This table gives minimum direct gaps for 8 crystals that contain oxygen. They were computed in GPAW at the HSE06@PBE level. All calculations use crystal structures relaxed previously with PBEsol. Mean atomic masses come from the formulas, not from the calculations.

| crystal | structure | minimum direct gap (eV) | mean atomic mass (u) |
|---|---|---|---|
| Hf2SiSnO8 | Imm2 | 4.369 | 52.6 |
| Li2NbSbO6 | R3 | 4.909 | 32.5 |
| Li2CO3 | C2/c | 7.343 | 12.3 |
| YAlO3 | R-3c | 7.079 | 32.8 |
| Sr2ZrPbO6 | Fm-3m | 4.530 | 57.0 |
| ZrSiGe2O8 | C2 | 6.319 | 32.7 |
| Cs6I4O | R-3c | 3.555 | 120.1 |
| MgAlGa3CdO8 | R3m | 4.154 | 35.8 |

Where the mean atomic mass is higher, the minimum direct gap is mostly smaller. The tendency does not hold for YAlO3 and Li2NbSbO6. Although the mean atomic mass of YAlO3, 32.8 u, is higher than that of Li2NbSbO6, 32.5 u, its minimum direct gap of 7.079 eV is larger than the 4.909 eV of Li2NbSbO6. Sr2ZrPbO6 compared with MgAlGa3CdO8 gives a second exception. Its mean atomic mass is higher (57.0 u against 35.8 u), and its minimum direct gap is nevertheless larger (4.530 eV against 4.154 eV). Li2NbSbO6 and YAlO3 show that a similar mean atomic mass need not mean a similar minimum direct gap. The mean atomic masses are 32.5 u and 32.8 u, the minimum direct gaps 4.909 eV and 7.079 eV.

Not all crystals listed here are known to be makeable, and calculations of this kind cannot show it. Some exist only on paper.